**The Poisson's ratio, Debye temperature and density of crystals of space group C2/m that contain oxygen**

This table gives calculated values of the Poisson's ratio, Debye temperature and density for 6 crystals of space group C2/m that contain oxygen, with every calculation done in SevenNet at the SevenNet-l3i5 level.

| crystal | Poisson's ratio | elastic Debye temperature (K) | density (g/cm³) |
|---|---|---|---|
| Al2Ga2GeO8 | 0.2701 | 640.5 | 4.737 |
| YAl3O6 | 0.2737 | 639.9 | 3.764 |
| Zn2Al2GaInO8 | 0.2998 | 567.3 | 5.422 |
| La2TeSO2 | 0.3178 | 266.3 | 6.016 |
| Bi8TeSe3O8 | 0.3469 | 207.3 | 9.217 |
| LaYSi2O7 | 0.3555 | 417.7 | 4.233 |

In most cases, the crystals with a higher Debye temperature are the ones whose Poisson's ratio is lower, so the two properties tend to change in opposite directions. One exception can be seen when comparing LaYSi2O7 with La2TeSO2. Although LaYSi2O7 has the higher Debye temperature (417.7 K against 266.3 K), its Poisson's ratio of 0.3555 is higher than that of La2TeSO2, which is 0.3178. Taking only the 3 crystals that contain aluminium, the mean Poisson's ratio is 0.2812, while for the remaining crystals it is 0.3401.